**Calculated density of states near the Fermi level, net spin moment per atom and degree of spin polarisation near the Fermi level of crystals of space group Fm-3m**

The 9 crystals of space group Fm-3m in the table below were treated with PBEsol in FLEUR, and their calculated density of states near the Fermi level, net spin moment per atom and degree of spin polarisation near the Fermi level are listed. All calculations were carried out on structures relaxed beforehand with r2SCAN. Unlike the other columns, the mean atomic mass is obtained from the formula rather than from the calculations.

```
crystal    DOS within 0.2 eV of the Fermi level (states/eV per atom)  net moment per atom (μB)  degree of spin polarisation (%)  mean atomic mass (u)
Sr2FeBiO6                                                      0.177                      0.44                               10                 53.61
Sr2FeSnO6                                                      0.385                      0.37                               31                 44.58
Fe7Ru                                                          1.534                      2.16                               31                 61.50
Sr2FeRuO6                                                      0.568                      0.64                               49                 42.81
Fe7Co                                                          1.264                      2.46                               64                 56.23
TiSnH6                                                         0.817                      0.24                               95                 21.58
Sr2HfFeO6                                                      0.378                      0.20                              100                 50.56
Sr2ZrFeO6                                                      0.367                      0.20                              100                 41.83
Cs2NaVCl6                                                      0.759                      0.20                              100                 55.25
```

Separating the table into the 5 crystals that contain oxygen and the others gives mean net spin moments per atom of 0.37 μB and 1.27 μB respectively. A higher degree of spin polarisation near the Fermi level is, on the whole, accompanied by a smaller net spin moment per atom. This tendency is not without exceptions. Fe7Co has a higher degree of spin polarisation near the Fermi level than Sr2FeBiO6 (64 % against 10 %), yet its net spin moment per atom is larger (2.46 μB against 0.44 μB).

Whether all of these crystals can be prepared is not something the present calculations can decide, and several exist only on paper.